### Computed values for crystals that contain lithium: Poisson's ratio and Fermi velocity

Below are the Poisson's ratio and Fermi velocity of 14 crystals that contain lithium. None of these numbers comes from experiment. They were all calculated in SIESTA at the LDA level.

| crystal | structure | Poisson's ratio | mean Fermi velocity (×10⁵ m/s) |
|---|---|---|---|
| LiGa2Au | Heusler | 0.42 | 10.70 |
| LiAlPtSn | F-43m | 0.41 | 7.01 |
| LiGa2Ir | Heusler | 0.38 | 8.14 |
| LiGa2Ru | Heusler | 0.35 | 7.28 |
| LiAlAu2 | Heusler | 0.34 | 13.28 |
| LiIn2Rh | Heusler | 0.33 | 9.15 |
| Li2AlPt | F-43m | 0.31 | 8.78 |
| Li2AlPd | F-43m | 0.31 | 8.70 |
| Li2CdSi | Heusler | 0.31 | 8.55 |
| LiGa2Ni | Heusler | 0.30 | 9.93 |
| Li2CdSn | Heusler | 0.27 | 9.91 |
| Li2MgPb | Heusler | 0.24 | 8.80 |
| Li3In | Fm-3m | 0.24 | 8.73 |
| LiGa | Fd-3m | 0.22 | 4.89 |

Now compare Poisson's ratio and Fermi velocity. In this table there is no clear relation between them. For LiGa2Au the Poisson's ratio is 0.42. No crystal in the table goes above that. For LiGa it is 0.22, and none goes below.